Here we list band gaps for 11 crystals that contain iodine. The calculations used PBE0@PBE and were run in GPAW. The crystal structures were relaxed with PBEsol before these calculations. The mean atomic mass is given by the formula of each crystal. It is not a result of the calculations.

\begin{tabular}{lrr}
\hline
crystal & mean atomic mass (u) & band gap (eV) \\
\hline
Ba2NaIO6 (Fm-3m) & 52.05 & 4.985 \\
TlAsI4 (Cmmm) & 131.15 & 1.530 \\
SrI2 (fluorite) & 113.81 & 4.706 \\
NaIO3 (P2\_13) & 39.58 & 5.825 \\
K4ICl3 (Pm-3m) & 48.71 & 6.499 \\
Rb2TeI3Cl3 (R3m) & 87.29 & 3.116 \\
AgAuI2 (R3m) & 139.66 & 1.842 \\
Cs2SnPbI6 (P4/m) & 135.31 & 1.931 \\
Cs4IClF2 (P4/m) & 91.50 & 5.007 \\
Cs2HfI6 (Fm-3m) & 133.97 & 3.936 \\
RbKIBr (P4/mmm) & 82.84 & 5.885 \\
\hline
\end{tabular}

- The band gap is largest for K4ICl3 and smallest for TlAsI4. The values are 6.499 eV and 1.530 eV.
- Crystals with a larger band gap mostly have a lower mean atomic mass. There are exceptions.
- The trend does not hold for SrI2 and Rb2TeI3Cl3. Band gap: 4.706 eV for SrI2, 3.116 eV for Rb2TeI3Cl3. Mean atomic mass: 113.81 u for SrI2, 87.29 u for Rb2TeI3Cl3. So SrI2 has the larger band gap, but its mean atomic mass is higher.
- Likewise, Cs2SnPbI6 has a larger band gap than TlAsI4, 1.931 eV against 1.530 eV, but a higher mean atomic mass, 135.31 u against 131.15 u.
- NaIO3 and RbKIBr have nearly the same band gap (5.825 eV and 5.885 eV). Their mean atomic mass differs clearly: 39.58 u against 82.84 u.